For 11 point defects in crystals that contain carbon, the density of states near the Fermi level and substitution energy given here were obtained from calculations with PBEsol, performed in SIESTA.

| crystal | crystal structure | defect | DOS within 0.4 eV of the Fermi level (states/eV per atom) | substitution energy (eV) |
|---|---|---|---|---|
| CdCO | I2_12_12_1 | B-doped, cell of 24 atoms | 0.17 | -2.36 |
| FeAg3C6N6 | P-31m | B-doped, cell of 32 atoms | 0.27 | 0.74 |
| Nb2WCN2 | Amm2 | Sb-doped, cell of 30 atoms | 0.15 | 5.66 |
| Cr4AlGaC2 | P-6m2 | Cd-doped, cell of 32 atoms | 0.85 | 0.93 |
| Hf4CN2 | I-4m2 | O-doped, cell of 35 atoms | 0.47 | -1.32 |
| ZrHf7CN7 | Cm | Cl-doped, cell of 32 atoms | 0.25 | 4.13 |
| LaC2 | I4/mmm | Ba-doped, cell of 24 atoms | 0.30 | 1.29 |
| Ti2Nb2CN3 | I4/mmm | W-doped, cell of 32 atoms | 0.44 | 1.85 |
| TaNb2CN2 | P-6m2 | W-doped, cell of 24 atoms | 0.33 | 0.51 |
| Si3C | P-4m2 | Ga-doped, +1.2% biaxial strain in the (001) plane, cell of 32 atoms | 0.18 | 0.31 |
| TiTaNb2C2 | P3m1 | Hf-doped, cell of 24 atoms | 0.64 | 0.07 |

In the present set, the substitution energy offers no clear indication of the density of states near the Fermi level. The substitution energy ranges from -2.36 eV for B-doped CdCO to 5.66 eV for Sb-doped Nb2WCN2.

The defect energies apply to neutral defects and are referenced to atoms exchanged with the pure elements.